Results on ionisation energy, band gap and electron affinity for films that contain magnesium

Calculations with VASP 6.6.1 at the r2SCAN level have now been completed for 14 films that contain magnesium, and the table gives their ionisation energy, band gap and electron affinity. Relaxation of the structures had been done with PBEsol before this step.

```json
[
  {"crystal": "KMg3Tl2Bi3(100)", "crystal structure": "–", "film": "7 Å, Tl at the surface", "ionisation energy (eV)": 4.56, "band gap (eV)": 0.47, "electron affinity (eV)": 4.1},
  {"crystal": "MgF2(001)", "crystal structure": "rutile", "film": "10.7 Å", "ionisation energy (eV)": 8.27, "band gap (eV)": 6.95, "electron affinity (eV)": 1.3},
  {"crystal": "Mg3Zn2O5(001)", "crystal structure": "Immm", "film": "15.0 Å", "ionisation energy (eV)": 4.43, "band gap (eV)": 1.84, "electron affinity (eV)": 2.6},
  {"crystal": "MgGeO3(0001)", "crystal structure": "R-3", "film": "4.6 Å", "ionisation energy (eV)": 5.29, "band gap (eV)": 3.98, "electron affinity (eV)": 1.3},
  {"crystal": "MgBeO2(11-20)", "crystal structure": "P3m1", "film": "13.5 Å", "ionisation energy (eV)": 5.42, "band gap (eV)": 4.03, "electron affinity (eV)": 1.4},
  {"crystal": "MgO2(11-20)", "crystal structure": "R-3m", "film": "7.9 Å", "ionisation energy (eV)": 4.74, "band gap (eV)": 2.85, "electron affinity (eV)": 1.9},
  {"crystal": "MgO(10-10)", "crystal structure": "wurtzite", "film": "11.4 Å", "ionisation energy (eV)": 5.66, "band gap (eV)": 3.48, "electron affinity (eV)": 2.2},
  {"crystal": "MgS(001)", "crystal structure": "rock salt", "film": "12.9 Å", "ionisation energy (eV)": 5.74, "band gap (eV)": 3.41, "electron affinity (eV)": 2.3},
  {"crystal": "MgS2(11-20)", "crystal structure": "R-3m", "film": "5.9 Å", "ionisation energy (eV)": 5.00, "band gap (eV)": 1.47, "electron affinity (eV)": 3.5},
  {"crystal": "MgZnO2(100)", "crystal structure": "Pmmn", "film": "9.0 Å", "ionisation energy (eV)": 5.00, "band gap (eV)": 1.36, "electron affinity (eV)": 3.6},
  {"crystal": "MgSnCS(11-20)", "crystal structure": "R3m", "film": "5.7 Å", "ionisation energy (eV)": 3.56, "band gap (eV)": 0.26, "electron affinity (eV)": 3.3},
  {"crystal": "MgZnSeS(11-20)", "crystal structure": "R3m", "film": "10.0 Å", "ionisation energy (eV)": 6.15, "band gap (eV)": 2.88, "electron affinity (eV)": 3.3},
  {"crystal": "Mg3Se2S(100)", "crystal structure": "I-4m2", "film": "8.3 Å", "ionisation energy (eV)": 6.56, "band gap (eV)": 3.50, "electron affinity (eV)": 3.1},
  {"crystal": "MgCdS2(11-20)", "crystal structure": "–", "film": "8 Å, S at the surface", "ionisation energy (eV)": 6.57, "band gap (eV)": 2.94, "electron affinity (eV)": 3.6}
]
```

Crystals with a larger electron affinity mostly have a smaller band gap, though not in every case. Against this trend, Mg3Se2S(100) has a larger electron affinity than MgO2(11-20) (3.1 eV and 1.9 eV), but its band gap of 3.50 eV is larger than the 2.85 eV of MgO2(11-20). One more exception appears for MgCdS2(11-20) and Mg3Zn2O5(001). Even though MgCdS2(11-20) has the larger electron affinity, 3.6 eV versus 2.6 eV for Mg3Zn2O5(001), the band gap of MgCdS2(11-20) is larger, with 2.94 eV versus 1.84 eV. Ranked by band gap, MgF2(001) stands at the top with 6.95 eV and MgSnCS(11-20) at the bottom with 0.26 eV.